Table of work function and density of states near the Fermi level for films that contain carbon

The work function and density of states near the Fermi level of 16 films that contain carbon were calculated with PBE, using SIESTA, and are collected in the table. Structural relaxation had been carried out beforehand with PBEsol.

| crystal | crystal structure | film | work function (eV) | DOS within 0.2 eV of the Fermi level (states/eV per atom) |
|---|---|---|---|---|
| La2CCl(11-20) | R-3m | 5.7 Å | 1.8 | 0.865 |
| HfTi3B2C2(100) | – | 9 Å, Hf at the surface | 2.6 | 0.380 |
| ZrHfCN(110) | P4/mmm | 9.2 Å | 2.7 | 0.183 |
| Hf2TiC3(001) | Immm | 19.1 Å | 2.9 | 0.247 |
| Nb4CN2(100) | I-4m2 | 10.9 Å | 3.1 | 0.462 |
| TaC(001) | rock salt | 8.9 Å | 3.3 | 0.297 |
| Ta2C(11-20) | R-3m | 4.6 Å | 3.4 | 0.765 |
| HfTaC2(11-20) | R-3m | 8.0 Å | 3.4 | 0.272 |
| TaNbC2(11-20) | P-6m2 | 4.5 Å | 3.4 | 0.596 |
| Hf3C2N(001) | Immm | 9.7 Å | 3.4 | 0.401 |
| Ti4C3N(11-20) | R-3m | 7.6 Å | 3.6 | 0.334 |
| ZrHfC2(10-10) | R-3m | 5.7 Å | 3.6 | 0.631 |
| TiC(001) | rock salt | 4.3 Å | 3.7 | 0.209 |
| Ta3CN2(010) | Amm2 | 4.6 Å | 4.0 | 1.019 |
| YNi2B2C(100) | I4/mmm | 3.5 Å | 4.0 | 0.529 |
| Si2GeC(11-20) | P3m1 | 3.4 Å | 4.4 | 0.109 |

At 1.019 states/eV per atom, the density of states near the Fermi level of Ta3CN2(010) is the highest in the table. That of Si2GeC(11-20), 0.109 states/eV per atom, is the lowest. No consistent trend connects the density of states near the Fermi level with the work function in the table.